### Calculated density, transverse speed of sound and lattice parameter a of crystals of space group Fm-3m that contain copper

Calculations with EAM in LAMMPS provided the density, transverse speed of sound and lattice parameter a for the 9 crystals of space group Fm-3m that contain copper in the following table.

| crystal | density (g/cm³) | transverse speed of sound (km/s) | a (Å) |
|---|---|---|---|
| Ni7Cu | 8.94 | 3.07 | 7.063 |
| NiCu7 | 8.88 | 2.47 | 7.221 |
| Cu7Pd | 9.34 | 1.94 | 7.319 |
| Fe7Cu | 7.90 | 1.94 | 7.256 |
| CuPt7 | 20.49 | 1.90 | 7.738 |
| Cu6AuPt | 12.97 | 1.69 | 7.343 |
| Cu7Au | 10.65 | 1.58 | 7.369 |
| Cu6AuPd | 11.00 | 1.57 | 7.449 |
| CuAu7 | 18.28 | 1.33 | 8.062 |

There is a tendency for the density to be higher where the lattice parameter a is larger. Compared with Ni7Cu, Fe7Cu has the larger lattice parameter a (7.256 Å against 7.063 Å), but its density, 7.90 g/cm³, is lower than the 8.94 g/cm³ of Ni7Cu. Among these crystals, the highest density belongs to CuPt7, at 20.49 g/cm³, and the lowest to Fe7Cu, at 7.90 g/cm³.